Table of outward shift of the neighbours, defect formation energy and density of states near the Fermi level for boron vacancies

The table lists outward shift of the neighbours, defect formation energy and density of states near the Fermi level for 10 boron vacancies, calculated with PBEsol in Quantum ESPRESSO 7.5.

<table>
<tr><th>crystal</th><th>crystal structure</th><th>defect</th><th>mean outward shift of neighbours (Å)</th><th>defect formation energy (eV)</th><th>DOS within 0.4 eV of the Fermi level (states/eV per atom)</th></tr>
<tr><td>LaRh3B2</td><td>P6/mmm</td><td>B vacancy, cell of 35 atoms</td><td>0.10</td><td>0.97</td><td>0.46</td></tr>
<tr><td>MnB2</td><td>P6/mmm</td><td>B vacancy, cell of 23 atoms</td><td>-0.05</td><td>0.68</td><td>0.34</td></tr>
<tr><td>CaZrPt6B</td><td>P4mm</td><td>B vacancy, cell of 35 atoms</td><td>-0.14</td><td>1.24</td><td>0.31</td></tr>
<tr><td>Al2FeB6</td><td>C2/m</td><td>B vacancy (site 2 of 3), cell of 26 atoms</td><td>0.01</td><td>1.89</td><td>0.30</td></tr>
<tr><td>RuReB4</td><td>P-6m2</td><td>B vacancy (site 1 of 2), cell of 23 atoms</td><td>-0.06</td><td>2.46</td><td>0.28</td></tr>
<tr><td>WB2</td><td>P6_3/mmc</td><td>B vacancy (site 2 of 3), cell of 47 atoms</td><td>-0.06</td><td>-0.44</td><td>0.28</td></tr>
<tr><td>TiB2</td><td>P6/mmm</td><td>B vacancy, cell of 23 atoms</td><td>0.02</td><td>2.02</td><td>0.26</td></tr>
<tr><td>HfTiB4</td><td>P6/mmm</td><td>B vacancy, cell of 23 atoms</td><td>0.03</td><td>3.74</td><td>0.25</td></tr>
<tr><td>HfB2</td><td>P6/mmm</td><td>B vacancy, cell of 23 atoms</td><td>0.04</td><td>2.16</td><td>0.24</td></tr>
<tr><td>B3PN2</td><td>P3m1</td><td>B vacancy (next to 3 N), cell of 23 atoms</td><td>0.15</td><td>2.85</td><td>0.19</td></tr>
</table>

The highest defect formation energy belongs to the B vacancy in HfTiB4, at 3.74 eV. The lowest defect formation energy belongs to the B vacancy in WB2, at -0.44 eV. On the whole, the defect formation energy is lower where the density of states near the Fermi level is higher. The B vacancy in CaZrPt6B is an exception: its density of states near the Fermi level is higher than that of the B vacancy in WB2 (0.31 states/eV per atom against 0.28 states/eV per atom), yet its defect formation energy is higher (1.24 eV against -0.44 eV).